Calculated gap between filled and empty levels, outward shift of the neighbours and maximum shift of a host atom for point defects in crystals that contain silicon

In the following table, 18 point defects in crystals that contain silicon are compared by their gap between filled and empty levels, outward shift of the neighbours and maximum shift of a host atom. These values come from calculations with PBEsol in VASP 6.6.1.

```
crystal,crystal structure,defect,gap between filled and empty levels (eV),mean outward shift of neighbours (Å),max. shift of a host atom (Å)
SiO2,C2,"O vacancy (site 1 of 5), cell of 23 atoms",4.720,-0.157,0.28
HfSi3O8,C2/m,"Hf-on-Si antisite (site 1 of 2), cell of 24 atoms",4.197,0.172,0.43
Si5GeN8,Pm,"Ge-on-Si antisite (site 3 of 5), cell of 28 atoms",3.980,0.071,0.08
Si2GeN4,Pm,"Ge-on-Si antisite (site 2 of 4), cell of 28 atoms",3.588,0.073,0.08
SiGeN2O,Cm,"O vacancy (next to 2 Si), cell of 29 atoms",3.482,-0.236,0.24
Zr2HfSiO8,I-4,"Si-on-Zr antisite (8-fold site), cell of 24 atoms",3.211,-0.070,0.87
La2Ti2SiO9,C2/m,"Si-on-Ti antisite (site 1 of 2), cell of 28 atoms",2.913,-0.138,0.23
CdSi2SnO6,C2/c,"Si-on-Cd antisite, cell of 40 atoms",2.102,0.075,0.40
SiPbO3,cubic perovskite,"O vacancy, cell of 39 atoms",0.809,0.109,0.11
SiC3,P-4m2,"Si-on-C antisite (next to 2 C and 2 Si), +1% biaxial strain in the (001) plane, cell of 32 atoms",0.406,0.221,0.26
Si4Ge5Pb,I-4,"Pb-on-Ge antisite (next to 4 Si), cell of 30 atoms",0.358,0.183,0.18
SiGe3,R-3m,"Ge-on-Si antisite, cell of 32 atoms",0.211,0.037,0.04
Si3Sn,Cmcm,"Si vacancy (next to 2 Si and 2 Sn), cell of 31 atoms",0.000,-0.336,0.46
WMoSi4,P2,"Mo vacancy (site 1 of 3), cell of 35 atoms",0.000,-0.076,0.12
Si2GeSn,R3m,"Ge-on-Sn antisite, cell of 28 atoms",0.000,-0.139,0.14
Si3Ge4,R3m,"Ge vacancy (site 6 of 8), cell of 41 atoms",0.000,-0.452,0.49
Si8Ge3C5,P-4,"Si vacancy (4-fold site), cell of 31 atoms",0.000,0.350,0.54
Si9Ge,R3m,"Si vacancy (site 5 of 9), cell of 29 atoms",0.000,-0.282,0.52
```

Comparing the gap between filled and empty levels with the outward shift of the neighbours does not show a clear pattern in this table. The Si vacancy in Si8Ge3C5 has the largest outward shift of the neighbours in the table (0.350 Å), while the smallest outward shift of the neighbours belongs to the Ge vacancy in Si3Ge4 (−0.452 Å).